Calculated Poisson's ratio, shear modulus, transverse speed of sound and density of crystals of four elements

The table below lists the Poisson's ratio, shear modulus, transverse speed of sound and density of 10 crystals of four elements, all calculated with PET-OMat-S in UPET.

| crystal | Poisson's ratio | shear modulus (GPa) | transverse speed of sound (km/s) | density (g/cm³) |
|---|---|---|---|---|
| NbCr2WN2 (P4mm) | 0.304 | 136 | 3.6 | 10.246 |
| AlFe2Co4Ge (P4/nmm) | 0.310 | 82 | 3.2 | 7.952 |
| Mn2AlCo4Ge (P4/mmm) | 0.293 | 104 | 3.6 | 7.938 |
| TaNbCrN3 (P3m1) | 0.327 | 104 | 3.2 | 10.034 |
| Ga3InSbN3 (Pmm2) | 0.274 | 53 | 2.9 | 6.325 |
| Ta3NbW2C6 (P-62m) | 0.267 | 168 | 3.6 | 13.231 |
| ZrHf2C2N (P2/m) | 0.209 | 171 | 4.0 | 10.829 |
| Li2Ga2Te3Se (Fmm2) | 0.285 | 15 | 1.8 | 4.468 |
| Y3V3Tl2C2 (P-4m2) | 0.237 | 54 | 2.7 | 7.479 |
| AlGa3In2N6 (Cm) | 0.256 | 87 | 3.8 | 5.919 |

Among the entries, Ta3NbW2C6 has the highest density at 13.231 g/cm³, while Li2Ga2Te3Se has the lowest, at 4.468 g/cm³. In general, a higher shear modulus goes along with a higher density in this set. This is not without exceptions. AlGa3In2N6, whose shear modulus of 87 GPa is higher than that of Y3V3Tl2C2 (54 GPa), has a density of 5.919 g/cm³, which is lower than the 7.479 g/cm³ of Y3V3Tl2C2. The 3 crystals that contain gallium have a mean density of 5.571 g/cm³, while the remaining ones average 9.673 g/cm³.